# The electron affinity, ionisation energy and minimum direct gap of films that contain tin, calculated

The table gives electron affinity, ionisation energy and minimum direct gap for 16 films that contain tin, calculated with HSE06@PBE in GPAW. Before these calculations, each structure was relaxed using PBE.

\begin{tabular}{lrrrrr}
\hline
crystal & crystal structure & film & electron affinity (eV) & ionisation energy (eV) & minimum direct gap (eV) \\
\hline
Cs2SnI6(111) & Fm-3m & 13.9 Å & 5.16 & 6.4 & 1.20 \\
ZnSn2O5(001) & Cmcm & 15.6 Å & 5.71 & 7.9 & 2.31 \\
Ge2SnTe3(010) & Cm & 4.3 Å & 3.90 & 4.9 & 1.13 \\
HfSnS4(110) & Imma & 10.4 Å & 4.99 & 6.9 & 1.89 \\
SnPb2SeS2(11-20) & P3m1 & 6.4 Å & 3.78 & 4.6 & 1.09 \\
GeSnTeSe(11-20) & R3m & 6.4 Å & 4.05 & 5.0 & 1.30 \\
SiSnC2(11-20) & P3m1 & 8.4 Å & 4.29 & 5.3 & 1.01 \\
SnPb2S3(010) & P2\_1/m & 6.3 Å & 3.74 & 4.7 & 1.19 \\
HfSnO4(100) & C2/m & 10.5 Å & 4.03 & 7.3 & 3.50 \\
SnPbTeS(11-20) & R3m & 8.8 Å & 3.44 & 4.9 & 1.56 \\
SnS2(110) & I-42d & 15.2 Å & 4.87 & 7.4 & 2.49 \\
GeSn2Te2Se(010) & P2\_1/m & 4.3 Å & 3.69 & 5.0 & 1.35 \\
Ge4SnTe4S(010) & Cm & 6.3 Å & 4.10 & 5.1 & 1.03 \\
CdSnO3(100) & C2/m & 5.8 Å & 5.99 & 8.3 & 2.29 \\
Rb2SnF6(10-10) & P-3m1 & 10.7 Å & 1.66 & 9.3 & 7.67 \\
Cs2SnI4Br2(110) & Imm2 & 13.7 Å & 4.96 & 6.4 & 1.49 \\
\hline
\end{tabular}

Rb2SnF6(10-10) has the largest minimum direct gap in the table, at 7.67 eV, and SiSnC2(11-20) the smallest, at 1.01 eV. As a rule, though with exceptions, a crystal with a higher ionisation energy here also has a larger minimum direct gap. SiSnC2(11-20) goes against this. Its ionisation energy is higher than that of SnPbTeS(11-20) (5.3 eV against 4.9 eV), yet its minimum direct gap is smaller (1.01 eV against 1.56 eV).